## Gap between filled and empty levels and maximum atomic spin moment across point defects in crystals that contain oxygen

Here are 15 point defects in crystals that contain oxygen with their gap between filled and empty levels and maximum atomic spin moment. The values come from PBE calculations run in SIESTA 5.4.2. The geometries used here were relaxed with PBEsol first.

| crystal | crystal structure | defect | gap between filled and empty levels (eV) | max. spin moment of an atom (μB) |
|---|---|---|---|---|
| ScInSi2O7 | C2 | Sb-doped, cell of 33 atoms | 0.087 | 0.27 |
| MgZnO2 | R3m | Mg vacancy, cell of 27 atoms | 0.000 | 0.37 |
| AlGaO3 | R-3 | Al vacancy, cell of 39 atoms | 0.000 | 0.39 |
| Mg5ZnO6 | C2/m | 10% Au | 0.193 | 0.44 |
| ScInCdO4 | R3m | far pair of N dopants, cell of 28 atoms | 0.000 | 0.59 |
| Ta2O5 | Cmmm | 10% N, +0.8% biaxial strain in the (001) plane | 0.949 | 0.60 |
| YScO3 | C2/m | Y vacancy, cell of 29 atoms | 0.046 | 0.62 |
| ZrO2 | Pnma | 12.5% N | 0.461 | 0.66 |
| Ga3InO6 | Cm | 16.7% N | 0.911 | 0.82 |
| KZn2BCl2O3 | R32 | Se-doped, cell of 36 atoms | 0.000 | 0.83 |
| HfO2 | Pca2_1 | Hf vacancy, cell of 23 atoms | 0.000 | 0.87 |
| Li2TaNbO6 | R3 | Li-on-Nb antisite, cell of 40 atoms | 0.000 | 0.90 |
| YNbO4 | P2/c | Nb vacancy, cell of 23 atoms | 0.000 | 0.91 |
| CrBO3 | R-3c | O interstitial, cell of 41 atoms | 1.406 | 2.83 |
| MnAlInO4 | Imma | O vacancy (next to 2 Al, 1 In and 1 Mn), cell of 27 atoms | 1.199 | 4.58 |

Gap between filled and empty levels and maximum atomic spin moment show no clear connection in this set of crystals. With maximum atomic spin moment values of 0.59 μB and 0.60 μB, ScInCdO4 (far pair of N dopants) and Ta2O5 with 10% N are almost level. Their gap between filled and empty levels is not, at 0.000 eV for ScInCdO4 (far pair of N dopants) and 0.949 eV for Ta2O5 with 10% N. The O vacancy in MnAlInO4 has the largest maximum atomic spin moment in the table at 4.58 μB, and Sb-doped ScInSi2O7 the smallest at 0.27 μB.